The table lists the ionisation energy, minimum direct gap, electron affinity and surface energy of 7 films with (001) faces. All values were calculated with PBEsol in the unnamed code.

```
crystal        crystal structure    film  ionisation energy (eV)  minimum direct gap (eV)  electron affinity (eV)  surface energy (J/m²)
AlN(001)               rock salt   4.0 Å                    5.02                    3.091                     2.0                  1.532
Sr5TeSe4(001)               I4/m   6.3 Å                    4.63                    2.263                     2.4                  0.359
Th2CeO6(001)                Immm   5.8 Å                    4.16                    1.577                     2.6                  1.407
HfTiO4(001)              P-42_1m  12.3 Å                    5.39                    2.656                     2.7                  1.827
TiO2(001)               P4_2/mnm   8.8 Å                    6.39                    2.534                     3.9                  1.229
HfO2(001)                   Pbca   5.1 Å                    7.34                    3.208                     4.2                  1.649
CaC2(001)                 I4/mmm  12.7 Å                    5.99                    1.511                     4.6                  0.715
```

In most pairs of crystals, the one with the higher ionisation energy also had the larger electron affinity. AlN(001) and Th2CeO6(001) did not fit this. The ionisation energy of AlN(001) was higher (5.02 eV against 4.16 eV), but its electron affinity, 2.0 eV, was smaller than the 2.6 eV of Th2CeO6(001).